## Mean nearest-neighbour distance, effective hole mass, effective electron mass and minimum direct gap for a set of crystals that contain nitrogen

Below are calculated values of the mean nearest-neighbour distance, effective hole mass, effective electron mass and minimum direct gap for 8 crystals that contain nitrogen. The method is PBEsol, and the program is VASP.

<table>
<tr><th>crystal</th><th>structure</th><th>mean nearest-neighbour distance (Å)</th><th>hole mass (mₑ)</th><th>electron mass (mₑ)</th><th>minimum direct gap (eV)</th></tr>
<tr><td>YScAl2N4</td><td>P4/mmm</td><td>2.137</td><td>0.3</td><td>0.26</td><td>0.366</td></tr>
<tr><td>Ga4InN5</td><td>Immm</td><td>2.099</td><td>0.6</td><td>0.26</td><td>0.756</td></tr>
<tr><td>YAl4N5</td><td>R-3m</td><td>2.090</td><td>0.5</td><td>0.46</td><td>1.198</td></tr>
<tr><td>Al7InN8</td><td>P3m1</td><td>1.905</td><td>0.8</td><td>0.47</td><td>1.416</td></tr>
<tr><td>Sc5AlN6</td><td>R32</td><td>2.058</td><td>0.4</td><td>0.41</td><td>1.556</td></tr>
<tr><td>Al2BAsN4</td><td>Cm</td><td>1.763</td><td>1.0</td><td>1.05</td><td>1.749</td></tr>
<tr><td>ScGa5N6</td><td>P3m1</td><td>1.961</td><td>0.6</td><td>0.20</td><td>2.037</td></tr>
<tr><td>TlNO3</td><td>R3m</td><td>1.595</td><td>3.2</td><td>1.68</td><td>2.982</td></tr>
</table>

At the top of the range in mean nearest-neighbour distance stands YScAl2N4, with 2.137 Å. At the bottom stands TlNO3, with 1.595 Å. In most cases, a larger minimum direct gap goes with a smaller mean nearest-neighbour distance. Sc5AlN6 does not fit the pattern when set beside Al7InN8. Its minimum direct gap is larger (1.556 eV against 1.416 eV). Its mean nearest-neighbour distance is larger (2.058 Å against 1.905 Å).